The following table brings together 6 point defects in crystals that contain oxygen, with maximum atomic spin moment and gap between filled and empty levels for each, as calculated with PBEsol in the program VASP 6.6.1.

```
crystal    crystal structure                      defect  max. spin moment of an atom (μB)  gap between filled and empty levels (eV)
MnNiHO3               Cmc2_1  Au-doped, cell of 24 atoms                              3.50                                      0.47
CrBO3                   R-3c  Fe-doped, cell of 40 atoms                              2.83                                      0.32
Na3InP2O8               C2/m  Sn-doped, cell of 56 atoms                              0.48                                      0.34
Mg2Ti3O8              P6_3mc  Ag-doped, cell of 26 atoms                              0.35                                      0.00
GeO2                  P3_121  In-doped, cell of 27 atoms                              0.22                                      0.02
In2O3                   R-3c  Be-doped, cell of 30 atoms                              0.22                                      0.00
```

Broadly speaking, a larger gap between filled and empty levels goes hand in hand with a larger maximum atomic spin moment in this table. Not every crystal follows suit. Although In-doped GeO2 exceeds Ag-doped Mg2Ti3O8 in gap between filled and empty levels, with 0.02 eV against 0.00 eV, its maximum atomic spin moment of 0.22 μB is smaller than that of Ag-doped Mg2Ti3O8, which is 0.35 μB.